## Platinum-doped crystals: change in volume per atom and substitution energy

This table holds change in volume per atom and substitution energy of 12 platinum-doped crystals. Each value is a PET-OMAD-S result from UPET 0.3.1.

| crystal | crystal structure | defect | change in volume (%) | substitution energy (eV) |
|---|---|---|---|---|
| In4CuAg | I422 | Pt-doped, cell of 24 atoms | -1.2 | -1.3 |
| Ga4CuRu | Pmmm | Pt-doped, cell of 24 atoms | 0.1 | -0.9 |
| HfIr3 | Cu3Au type | Pt-doped, cell of 32 atoms | 0.1 | -0.5 |
| CuH | wurtzite | Pt-doped, cell of 36 atoms | 1.2 | -0.2 |
| GaNiPdAs | Pmn2_1 | Pt-doped, cell of 32 atoms | 0.2 | 0.0 |
| ZnPd | P4/mmm | Pt-doped, cell of 32 atoms | 0.1 | 0.0 |
| NiRuGe2 | Pmn2_1 | Pt-doped, cell of 32 atoms | 0.9 | 0.0 |
| CuRh2Se4 | spinel | Pt-doped, cell of 28 atoms | 0.7 | 0.0 |
| IrGe4 | P3_121 | Pt-doped, cell of 30 atoms | 0.4 | 0.1 |
| Cr3Ir | Pm-3n | Pt-doped, cell of 32 atoms | 0.2 | 0.1 |
| SrPd2As2 | P4/mmm | Pt-doped, cell of 30 atoms | 0.1 | 0.2 |
| Ge3N4 | P6_3/m | Pt-doped, cell of 28 atoms | -0.4 | 4.9 |

Across these crystals, substitution energy does not follow change in volume per atom in any clear way.